# Calculated change in volume per atom and distance to the site's neighbours for point defects in crystals that contain tin

Each row is one of 10 point defects in crystals that contain tin. The columns give the change in volume per atom and distance to the site's neighbours. These are calculated values (SevenNet-l3i5, SevenNet).

| crystal | crystal structure | defect | change in volume (%) | mean distance to neighbours (Å) |
|---|---|---|---|---|
| CuAu5Sn6 | R-3 | 20% Zn | −1.18 | 2.8443 |
| InAu5Sn6 | C2/m | 8.33% Pb | 0.89 | 3.0170 |
| Cu3Sn | P6_3/mmc | Ni-doped, cell of 24 atoms | −0.65 | 2.7146 |
| Si7SnC8 | R3m | 4.76% Ga | 0.76 | 2.0470 |
| SiGe2SnO8 | Cmm2 | 25% Ga | 1.08 | 1.9927 |
| Sn2SeS3 | Ima2 | Fe-doped, cell of 24 atoms | −3.06 | 2.3398 |
| IrSn2 | fluorite | 6.25% Sb | 0.27 | 2.7359 |
| Ge5Sn3 | Pm | 16.7% Ga | −2.72 | 2.5159 |
| Ir5Sn7 | I4mm | 4.76% Sb | 0.08 | 3.0229 |
| SnS | Pnma | As-doped, cell of 32 atoms | −0.02 | 2.3414 |

We find no clear link between change in volume per atom and distance to the site's neighbours in this data. The distance to the site's neighbours is largest for Ir5Sn7 with 4.76% Sb (3.0229 Å) and smallest for SiGe2SnO8 with 25% Ga (1.9927 Å).